### Calculated density, mean nearest-neighbour distance and formation energy for crystals of two elements

For 15 crystals of two elements, the density, mean nearest-neighbour distance and formation energy were calculated with PBE using GPAW 26.7.0, and the results are collected in the table. The mean atomic mass was derived from the formula of each crystal rather than calculated.

| crystal | density (g/cm³) | mean nearest-neighbour distance (Å) | mean atomic mass (u) | formation energy (eV/atom) |
|---|---|---|---|---|
| Pb2O3 (P2_1/c) | 9.5 | 2.206 | 92.5 | −0.963 |
| Na2Te (Pnma) | 3.2 | 3.123 | 57.9 | −0.908 |
| VB2 (P6_3/mmc) | 4.8 | 1.878 | 24.2 | −0.631 |
| Ca2Sn (antifluorite) | 3.0 | 3.278 | 66.3 | −0.619 |
| PtO2 (Pnnm) | 11.4 | 2.026 | 75.7 | −0.473 |
| Ti3Sn (Cmcm) | 6.1 | 2.835 | 65.6 | −0.303 |
| PdS (rock salt) | 7.1 | 2.529 | 69.2 | −0.149 |
| Al12W (Im-3) | 3.9 | 2.738 | 39.0 | −0.080 |
| NiBi (NiAs type) | 11.2 | 2.684 | 133.8 | −0.028 |
| Ge7Sn (Amm2) | 5.1 | 2.519 | 78.4 | 0.033 |
| GaIn (CsCl type) | 6.6 | 3.117 | 92.3 | 0.034 |
| Ge2Pb (P-6m2) | 6.5 | 2.600 | 117.5 | 0.220 |
| Si5Sn3 (R3) | 4.5 | 2.487 | 62.1 | 0.294 |
| SiPb3 (P-4m2) | 7.3 | 2.829 | 162.4 | 0.364 |
| Na3W5 (R32) | 10.9 | 2.610 | 123.5 | 1.402 |

A higher mean atomic mass tended to go with a higher density in this set. Comparing Ca2Sn with VB2 went against the tendency: the mean atomic mass of Ca2Sn was higher (66.3 u against 24.2 u), yet its density was lower (3.0 g/cm³ against 4.8 g/cm³). The lower density of Ca2Sn came from its larger volume per atom. This was 36.139 Å³, compared with 8.399 Å³ for VB2, and it outweighed the heavier atoms of Ca2Sn. The 4 crystals that contain tin had a mean density of 4.7 g/cm³, against 7.5 g/cm³ for the remaining crystals. With PBE, volumes tend to come out slightly too large, which leaves the densities slightly too low.